Using VASP, the band gap, electron affinity and ionisation energy of 9 films with (010) faces were calculated with rev-vdW-DF2. The results are set out in the table below. The calculations use structures that had previously been relaxed with PBEsol.

| crystal | crystal structure | film | band gap (eV) | electron affinity (eV) | ionisation energy (eV) |
|---|---|---|---|---|---|
| HfTiO4(010) | P2_12_12 | 10.1 Å | 2.828 | 4.172 | 7.000 |
| Ba2LaSbO6(010) | C2/m | 12.1 Å | 1.769 | 3.341 | 5.110 |
| Si2GeN4(010) | P2_1/m | 5.9 Å | 1.628 | 4.771 | 6.399 |
| Al4AsP3(010) | Cm | 7.8 Å | 1.306 | 4.523 | 5.830 |
| ScInN2(010) | Pmmn | 4.6 Å | 1.235 | 3.115 | 4.350 |
| Ge3TeSeS(010) | Cm | 7.9 Å | 0.738 | 4.257 | 4.995 |
| CdAs(010) | Pbca | 7.8 Å | 0.623 | 4.123 | 4.747 |
| Y2ScGaN4(010) | Cm | 8.1 Å | 0.591 | 3.103 | 3.694 |
| Ge4Sn2Te3Se3(010) | Cm | 12.5 Å | 0.437 | 4.297 | 4.734 |

On the whole, the ionisation energy is higher where the band gap is larger, though the tendency is not without exceptions. Compare ScInN2(010) with CdAs(010). The band gap of ScInN2(010) is 1.235 eV, that of CdAs(010) 0.623 eV, and yet the ionisation energy of ScInN2(010) (4.350 eV) is lower than that of CdAs(010) (4.747 eV).